Table of Poisson's ratio, band gap and Debye temperature for crystals that contain selenium

The table below lists 14 crystals that contain selenium. For each crystal it gives the Poisson's ratio, band gap and Debye temperature. All values were calculated with PBEsol in the unnamed code.

```
crystal      structure  Poisson's ratio  band gap (eV)  elastic Debye temperature (K)
Li2AlInSeS3         P1           0.3122            2.6                         282.77
Ca6SeS5          P-62m           0.2367            2.3                         418.83
Be4CdSe4S         Imm2           0.2676            2.2                         381.31
MgSe         rock salt           0.2215            1.8                         390.99
Mg2AlAgSe4       I-42m           0.3626            1.7                         226.67
K2SeBr6          Fm-3m           0.2910            1.5                         146.90
Zn8Se3S5          P3m1           0.3083            1.4                         318.79
BeCd3Se2S2        Cmm2           0.3410            1.3                         245.24
K2SeS2          Cmc2_1           0.2386            1.0                         237.44
GeSn2Te2Se2       C2/m           0.3748            0.0                         162.41
Hg4TeSe3          P3m1           0.3728            0.0                         139.09
Hg4SeS3             Cm           0.3786            0.0                         157.63
In2CuBiSe2       I-4m2           0.3663            0.0                         166.18
Zn2In2Se3S      P4/mmm           0.2985            0.0                         281.38
```

There is a tendency in the table. Crystals with a higher Poisson's ratio generally show a lower Debye temperature. It holds for most crystals, but not necessarily for all. Here is one exception. The Poisson's ratio of Mg2AlAgSe4 is 0.3626, and that of K2SeBr6 is 0.2910. So Mg2AlAgSe4 has the higher Poisson's ratio. But the Debye temperature of Mg2AlAgSe4 is higher: 226.67 K, compared with 146.90 K for K2SeBr6. Ca6SeS5 and K2SeS2 make an instructive pair. The Poisson's ratio is 0.2367 for Ca6SeS5 and 0.2386 for K2SeS2. The Debye temperature, however, is 418.83 K for Ca6SeS5 and 237.44 K for K2SeS2. Let us start with the Poisson's ratio. Hg4SeS3 has the highest Poisson's ratio in the table, at 0.3786. MgSe has the lowest, at 0.2215.